This table holds calculated values of band gaps for 10 crystals that contain antimony. The calculations used HSE06 and were run in VASP 6.6.1. The crystal structures had been relaxed with rev-vdW-DF2 before these calculations. No calculation was needed for the mean atomic mass, which follows from the formula.

| crystal | structure | band gap (eV) | mean atomic mass (u) |
|---|---|---|---|
| MnSbTe3 | C2/m | 0.00 | 111.90 |
| AuGe2SbO5 | P3m1 | 0.00 | 60.44 |
| Ga2GeSb2Te7 | P-3m1 | 0.00 | 112.40 |
| Ge2BiSbO5 | P3m1 | 0.00 | 61.78 |
| Sn2Sb2Te4S | P-3m1 | 0.24 | 113.71 |
| GeSnSb4Te8 | R-3m | 0.38 | 121.37 |
| Ge2BiSbSe5 | P3m1 | 0.56 | 96.76 |
| YGe2SbTe5 | P3m1 | 0.76 | 110.44 |
| Ge2BiSbS5 | P3m1 | 0.86 | 70.70 |
| VSn2SbO6 | Amm2 | 1.86 | 50.61 |

The band gap does not vary monotonically in the series Ge2BiSbO5 0.00 eV, Ge2BiSbS5 0.86 eV, Ge2BiSbSe5 0.56 eV, in which only one element changes down a group. In these data, the band gap does not follow the mean atomic mass in any clear way. A similar mean atomic mass does not guarantee a similar band gap. MnSbTe3 and YGe2SbTe5 have mean atomic masses of 111.90 u and 110.44 u but band gaps of 0.00 eV and 0.76 eV.